# Results for crystals of space group R3m: minimum direct gaps

The table lists the minimum direct gaps of 6 crystals of space group R3m, which we calculate with PBE+D2 in ABINIT. We first relax all structures with PBEsol and then run the calculations on them. We compute the mean atomic mass from the formula rather than from the simulations.

\begin{tabular}{lrr}
\hline
crystal & minimum direct gap (eV) & mean atomic mass (u) \\
\hline
AlBN2 & 3.902 & 16.45 \\
GaAlP2 & 1.882 & 39.66 \\
AlBP2 & 1.465 & 24.93 \\
GaAlAs2 & 0.873 & 61.64 \\
AlBAs2 & 0.526 & 46.91 \\
GaAlSb2 & 0.323 & 85.06 \\
\hline
\end{tabular}

The mean atomic mass and the minimum direct gap tend to run in opposite directions: where the mean atomic mass is higher, the minimum direct gap is usually smaller. A comparison of GaAlP2 and AlBP2 runs against this tendency. GaAlP2 has the higher mean atomic mass of the two (39.66 u against 24.93 u), while its minimum direct gap (1.882 eV) is larger than that of AlBP2 (1.465 eV). Going down the group in the series GaAlP2 1.882 eV, GaAlAs2 0.873 eV, GaAlSb2 0.323 eV, we see the minimum direct gap decrease step by step.